Elastic constant C12, Debye temperature and formation energy calculated for crystals of space group P3m1 that contain nitrogen

We report here the elastic constant C12, Debye temperature and formation energy of 8 crystals of space group P3m1 that contain nitrogen, as calculated at the PET-OMat-S level in UPET 0.3.1. It should be borne in mind that some of these crystals are purely hypothetical, and calculations of this type do not reveal which of them can be made.

```
crystal,C12 (GPa),elastic Debye temperature (K),formation energy (eV/atom)
InBSbN,58.40,327,0.15
AlFeAsN,65.69,286,0.03
CoSnN2,72.46,310,0.37
HgSnN2,81.19,260,0.67
AlInB4N6,119.60,1016,-0.52
Hf5NbCN5,151.10,494,-1.56
Cr2Mo2CN3,159.95,804,-0.41
ZrHfAlN3,172.33,605,-1.52
```

HgSnN2 shows the highest formation energy (0.67 eV/atom) and Hf5NbCN5 the lowest (-1.56 eV/atom). The Debye temperature broadly decreases as the formation energy increases across the table. This tendency is not without exceptions. AlInB4N6 has a higher formation energy than Hf5NbCN5 (-0.52 eV/atom against -1.56 eV/atom), yet its Debye temperature is higher (1016 K against 494 K).